Crystals that contain magnesium and their calculated shear modulus, longitudinal speed of sound and transverse speed of sound

For 11 crystals that contain magnesium we calculated the shear modulus, longitudinal speed of sound and transverse speed of sound with PET-OMat-S in UPET 0.3.1, and the table collects the results.

```json
[
  {"crystal": "MgZnO2 (P4/nmm)", "shear modulus (GPa)": 83.6, "longitudinal speed of sound (km/s)": 7.25, "transverse speed of sound (km/s)": 4.056},
  {"crystal": "Mg6TeSe5 (C2/m)", "shear modulus (GPa)": 37.9, "longitudinal speed of sound (km/s)": 5.00, "transverse speed of sound (km/s)": 2.994},
  {"crystal": "MgMnS2 (C2/m)", "shear modulus (GPa)": 36.2, "longitudinal speed of sound (km/s)": 6.04, "transverse speed of sound (km/s)": 3.292},
  {"crystal": "MgSnS2 (P4/mmm)", "shear modulus (GPa)": 33.0, "longitudinal speed of sound (km/s)": 5.22, "transverse speed of sound (km/s)": 2.896},
  {"crystal": "Mg2Si2As3P (C2)", "shear modulus (GPa)": 29.2, "longitudinal speed of sound (km/s)": 5.57, "transverse speed of sound (km/s)": 3.019},
  {"crystal": "MgPb2Se2S (P-3m1)", "shear modulus (GPa)": 26.0, "longitudinal speed of sound (km/s)": 3.58, "transverse speed of sound (km/s)": 1.968},
  {"crystal": "MgZnCd2S4 (Cm)", "shear modulus (GPa)": 20.8, "longitudinal speed of sound (km/s)": 4.67, "transverse speed of sound (km/s)": 2.324},
  {"crystal": "Mg2Zn2TeSe3 (Fmm2)", "shear modulus (GPa)": 19.8, "longitudinal speed of sound (km/s)": 4.16, "transverse speed of sound (km/s)": 2.170},
  {"crystal": "Mg3Zn3Cd2Se8 (Cmm2)", "shear modulus (GPa)": 19.5, "longitudinal speed of sound (km/s)": 4.10, "transverse speed of sound (km/s)": 2.096},
  {"crystal": "Li2MgSiS4 (Pmn2_1)", "shear modulus (GPa)": 17.7, "longitudinal speed of sound (km/s)": 5.74, "transverse speed of sound (km/s)": 2.998},
  {"crystal": "MgHg4S5 (I-4m2)", "shear modulus (GPa)": 17.1, "longitudinal speed of sound (km/s)": 3.41, "transverse speed of sound (km/s)": 1.650}
]
```

Roughly speaking, the crystals that have the higher transverse speed of sound are also the ones with the higher longitudinal speed of sound, though there are exceptions. One pair that breaks the pattern is Mg6TeSe5 and MgSnS2. The transverse speed of sound of Mg6TeSe5 is 2.994 km/s and that of MgSnS2 is 2.896 km/s, yet the longitudinal speed of sound of Mg6TeSe5, 5.00 km/s, is lower than the 5.22 km/s of MgSnS2. Group the crystals into those that contain selenium, 4 of them, and the others. The mean longitudinal speed of sound is 4.21 km/s for the first group and 5.41 km/s for the second. If you scan the longitudinal speed of sound column, the top value belongs to MgZnO2 with 7.25 km/s and the bottom value to MgHg4S5 with 3.41 km/s.